Calculated values: density and mean nearest-neighbour distance of crystals of space group P4/mmm

Below are 10 crystals of space group P4/mmm with their density and mean nearest-neighbour distance. The values come from calculations with PET-OMat-S, run in UPET. The mean atomic mass is fixed by the formula. It is not an output of the calculations.

| crystal | density (g/cm³) | mean atomic mass (u) | mean nearest-neighbour distance (Å) |
|---|---|---|---|
| Al7Sn | 3.5 | 38 | 2.87 |
| MgCuSbBr | 5.2 | 72 | 2.67 |
| NaYGe2O6 | 5.5 | 35 | 2.03 |
| Ti3CrN4 | 5.5 | 31 | 2.08 |
| Al5AgWMo | 6.9 | 65 | 2.75 |
| Ga2RhRu | 10.3 | 86 | 2.62 |
| V3Re | 10.3 | 85 | 2.61 |
| HfTaN2 | 14.4 | 97 | 2.23 |
| HfWN2 | 14.8 | 98 | 2.22 |
| PtIr | 21.4 | 194 | 2.76 |

The mean nearest-neighbour distance is largest for Al7Sn (2.87 Å) and smallest for NaYGe2O6 (2.03 Å). Knowing the mean nearest-neighbour distance of a crystal here says little about its mean atomic mass. Compare Al5AgWMo and PtIr. Their mean nearest-neighbour distance is almost equal (2.75 Å and 2.76 Å), but their mean atomic mass is not (65 u and 194 u).